# Data on crystals of three elements: mean nearest-neighbour distance, shear modulus and elastic constant C33

The table below gives the mean nearest-neighbour distance, shear modulus and elastic constant C33 of 14 crystals of three elements, calculated with PET-OMAD-S in UPET 0.3.1.

| crystal | structure | mean nearest-neighbour distance (Å) | shear modulus (GPa) | C33 (GPa) |
|---|---|---|---|---|
| B2PN | R3m | 1.6798 | 174 | 611.13 |
| NaSbO3 | R-3 | 2.0657 | 35 | 85.40 |
| Ga2In5N7 | R3m | 2.0710 | 57 | 274.51 |
| Rb2PdC2 | P-3m1 | 2.1513 | 14 | 240.52 |
| Mg2AsH | P4/mmm | 2.2711 | 35 | 146.87 |
| Al4SbAs3 | P3m1 | 2.4861 | 31 | 125.52 |
| Al2CuAg | R3m | 2.6216 | 21 | 191.57 |
| Zn5CdTe6 | P3m1 | 2.6463 | 21 | 92.27 |
| GaInSb2 | P-4m2 | 2.7051 | 23 | 64.51 |
| ZrCu2Bi2 | P-3m1 | 2.7081 | 18 | 39.92 |
| TiAl2Ag | P4/mmm | 2.7900 | 52 | 132.68 |
| LuYAl6 | P4/mmm | 2.9562 | 57 | 135.59 |
| LuYTl6 | P4/mmm | 3.2858 | 16 | 63.48 |
| K2IBr | P4/mmm | 3.3996 | 6 | 30.82 |

The mean nearest-neighbour distance ranges from 1.6798 Å for B2PN to 3.3996 Å for K2IBr. On the whole, a higher elastic constant C33 goes with a smaller mean nearest-neighbour distance. The tendency does not hold for Al2CuAg and NaSbO3. Here the crystal with the higher elastic constant C33, Al2CuAg (191.57 GPa against 85.40 GPa), has the larger mean nearest-neighbour distance (2.6216 Å against 2.0657 Å). LuYAl6 and Zn5CdTe6 likewise break the trend. The elastic constant C33 of LuYAl6 is higher, at 135.59 GPa compared with 92.27 GPa, whereas its mean nearest-neighbour distance is larger: 2.9562 Å against 2.6463 Å for Zn5CdTe6.